**Table of density of states near the Fermi level and work function, films with (001) faces**

Calculations with PBEsol in VASP 6.6.1 gave density of states near the Fermi level and work function for 10 films with (001) faces. The results are listed below. These calculations start from structures relaxed with another method, PBE.

| crystal | crystal structure | film | DOS within 0.2 eV of the Fermi level (states/eV per atom) | work function (eV) |
|---|---|---|---|---|
| HfC(001) | rock salt | 16.3 Å | 0.13 | 4.23 |
| LuBi(001) | rock salt | 15.5 Å | 0.14 | 4.06 |
| Ta2NbC3(001) | – | 13 Å, Nb at the surface | 0.30 | 3.70 |
| Pd2SiGe(001) | P2_1 | 21.4 Å | 0.36 | 4.59 |
| WSi2(001) | I4/mmm | 15.7 Å | 0.40 | 4.55 |
| NiBi2(001) | C2/m | 16.4 Å | 0.54 | 4.06 |
| Co2MoB4(001) | Immm | 6.2 Å | 0.65 | 5.15 |
| Cd2Ni3Sn2(001) | C2/m | 9.8 Å | 0.71 | 4.36 |
| InSb2(001) | – | 7 Å, Sb at the surface | 0.76 | 4.63 |
| Rh(001) | – | 12 Å, Rh at the surface | 1.54 | 5.20 |

The density of states near the Fermi level is highest for Rh(001) (1.54 states/eV per atom) and lowest for HfC(001) (0.13 states/eV per atom). Crystals with a larger work function mostly have a higher density of states near the Fermi level as well.

HfC(001) does not follow this. Its work function is larger than that of Ta2NbC3(001), 4.23 eV against 3.70 eV. Yet its density of states near the Fermi level is lower: 0.13 states/eV per atom against 0.30 states/eV per atom. Co2MoB4(001) and Rh(001) have nearly the same work function, 5.15 eV and 5.20 eV. Their density of states near the Fermi level differs clearly: 0.65 states/eV per atom against 1.54 states/eV per atom.